### Barium vacancies and their maximum shift of a host atom and outward shift of the neighbours

This table collects maximum shift of a host atom and outward shift of the neighbours for 11 barium vacancies, each calculated with PBE in the unnamed plane-wave code.

| crystal | crystal structure | defect | max. shift of a host atom (Å) | mean outward shift of neighbours (Å) |
|---|---|---|---|---|
| K2BaSi4 | Ima2 | Ba vacancy (16-fold site), cell of 27 atoms | 0.985 | 0.01 |
| Ba3Sr3GaBiO2 | P-4m2 | Ba vacancy (14-fold site), cell of 29 atoms | 0.611 | 0.07 |
| Ba2MnO3 | C2/c | Ba vacancy (site 1 of 2), cell of 23 atoms | 0.531 | 0.24 |
| Ba3P4 | Fdd2 | Ba vacancy (site 2 of 2), cell of 27 atoms | 0.212 | 0.04 |
| Ba2Sr2RuMoO8 | Amm2 | Ba vacancy (site 1 of 2), cell of 27 atoms | 0.184 | 0.06 |
| Ba2TiSnO6 | Amm2 | Ba vacancy, cell of 29 atoms | 0.143 | 0.07 |
| BaLiF3 | cubic perovskite | Ba vacancy, cell of 39 atoms | 0.136 | 0.14 |
| Ba2NaOsO6 | Fm-3m | Ba vacancy, cell of 29 atoms | 0.133 | 0.07 |
| Ba2YInTe5 | Cmc2_1 | Ba vacancy (site 2 of 2), cell of 35 atoms | 0.122 | 0.05 |
| Ba2ZrTiO6 | Fm-3m | Ba vacancy, cell of 39 atoms | 0.083 | 0.07 |
| BaSrHfTiO6 | F-43m | Ba vacancy, cell of 39 atoms | 0.064 | 0.06 |

The maximum shift of a host atom is largest for the Ba vacancy in K2BaSi4 and smallest for the Ba vacancy in BaSrHfTiO6, at 0.985 Å and 0.064 Å respectively. Sorting the table by outward shift of the neighbours leaves the maximum shift of a host atom without any clear pattern. The mean maximum shift of a host atom is 0.097 Å among the 3 crystals that contain titanium and 0.364 Å among the others.